**Table of Young's modulus, volume per atom and minimum optical phonon frequency for crystals of space group Pmmm**

The table lists the Young's modulus, volume per atom and minimum optical phonon frequency of 10 crystals of space group Pmmm. All values were calculated with MEAM in LAMMPS.

```
crystal    Young's modulus (GPa)  volume per atom (Å³)  min. optical phonon at Γ (cm⁻¹)
MnCo3                        193                11.203                            131.7
Mn2FeNi5                     182                11.444                            127.8
Ni7Pd                        215                11.499                             78.5
Fe6Co5Ni                     200                11.630                             98.9
Co3Pd                        290                12.153                            132.2
MnFeNi2                      183                11.600                            125.1
Mn3Fe9Co4                    203                11.731                             81.4
Ni3Pd                        200                12.050                            136.5
Fe2CoNi5                     238                11.246                            148.5
CoCu3                        156                11.771                            115.6
```

In this table, the minimum optical phonon frequency does not follow the Young's modulus in any clear way. The mean Young's modulus is 235 GPa for the 3 crystals that contain palladium. For the rest it is 194 GPa.